The table lists the defect formation energy, outward shift of the neighbours and maximum shift of a host atom of 10 point defects in crystals that contain nitrogen, as calculated with PET-OMAD-S in UPET.

| crystal | crystal structure | defect | defect formation energy (eV) | mean outward shift of neighbours (Å) | max. shift of a host atom (Å) |
|---|---|---|---|---|---|
| ZrTiN2 | R-3m | Ti vacancy, cell of 27 atoms | 3.70 | 0.11 | 0.12 |
| Zr3HfCN3 | R3m | Zr vacancy (site 2 of 3), cell of 31 atoms | 5.45 | 0.08 | 0.10 |
| HfTiCN | R3m | Hf vacancy, cell of 27 atoms | 5.84 | 0.08 | 0.09 |
| HfTi3N4 | R-3m | N vacancy (next to 6 Ti), cell of 31 atoms | 2.72 | 0.07 | 0.08 |
| Hf2CN | C2/m | C vacancy, cell of 31 atoms | 2.18 | 0.06 | 0.07 |
| VMoN2 | P-3m1 | N vacancy, cell of 35 atoms | 2.49 | 0.04 | 0.07 |
| HfTi4N5 | R-3m | N vacancy (site 1 of 3), cell of 39 atoms | 3.09 | 0.04 | 0.06 |
| Ta4NbN5 | P-6m2 | N vacancy (site 3 of 3), cell of 39 atoms | 4.21 | 0.00 | 0.03 |
| Nb2CN | Pmmn | N vacancy, cell of 31 atoms | 1.42 | −0.03 | 0.09 |
| WMoN2 | P3m1 | N vacancy (site 3 of 4), cell of 31 atoms | 1.33 | −0.05 | 0.07 |

- With 0.11 Å, the outward shift of the neighbours of the Ti vacancy in ZrTiN2 is the largest in the table. That of the N vacancy in WMoN2, −0.05 Å, is the smallest.
- In most cases, the defect formation energy is higher where the outward shift of the neighbours is larger.
- The tendency is not followed by the N vacancy in HfTi3N4 and the N vacancy in Ta4NbN5. Although the outward shift of the neighbours of the N vacancy in HfTi3N4 is larger (0.07 Å against 0.00 Å), its defect formation energy is lower than that of the N vacancy in Ta4NbN5 (2.72 eV against 4.21 eV).
- Crystals that contain titanium, 4 in number, average 0.07 Å in outward shift of the neighbours, while the remaining crystals average 0.02 Å.

Only neutral defects are considered, and the exchange of atoms is taken to be with the pure elements.